### Calculated values for crystals of space group I4/mmm, lattice parameter a, density of states near the Fermi level, formation energy and density

Using MS-PBEl in VASP 6.6.1, we computed the lattice parameter a, density of states near the Fermi level, formation energy and density of 10 crystals of space group I4/mmm. The table summarizes what came out.

| crystal | a (Å) | DOS within 0.2 eV of the Fermi level (states/eV per atom) | formation energy (eV/atom) | density (g/cm³) |
|---|---|---|---|---|
| InAg3 | 4.19 | 0.286 | -0.0723 | 10.012 |
| BaIr2B2 | 3.92 | 0.250 | -0.4353 | 10.211 |
| BaRh2B2 | 3.91 | 0.236 | -0.4695 | 6.908 |
| BaPt2B2 | 3.80 | 0.247 | -0.3743 | 10.345 |
| InNi3 | 3.78 | 1.502 | -0.0170 | 9.595 |
| HfNi2Si2 | 3.73 | 0.501 | -0.7208 | 8.772 |
| TaNi2Si2 | 3.58 | 0.473 | -0.4565 | 9.305 |
| V2In | 3.19 | 0.678 | -0.0059 | 7.520 |
| V2Ga | 3.14 | 0.915 | -0.2556 | 6.877 |
| V2Al | 3.13 | 0.864 | -0.1965 | 5.019 |

Sorting by lattice parameter a and by density gives broadly similar orders, since crystals with a larger lattice parameter a tend to have a higher density. When BaRh2B2 and TaNi2Si2 are compared, the tendency is reversed: BaRh2B2 has the larger lattice parameter a, 3.91 Å against 3.58 Å, yet its density is lower, 6.908 g/cm³ against 9.305 g/cm³. InAg3 and BaPt2B2 form a further exception. InAg3 has 4.19 Å for its lattice parameter a and BaPt2B2 has 3.80 Å, so the lattice parameter a of InAg3 is larger. Even so, InAg3 has a density of 10.012 g/cm³, which is lower than the 10.345 g/cm³ of BaPt2B2.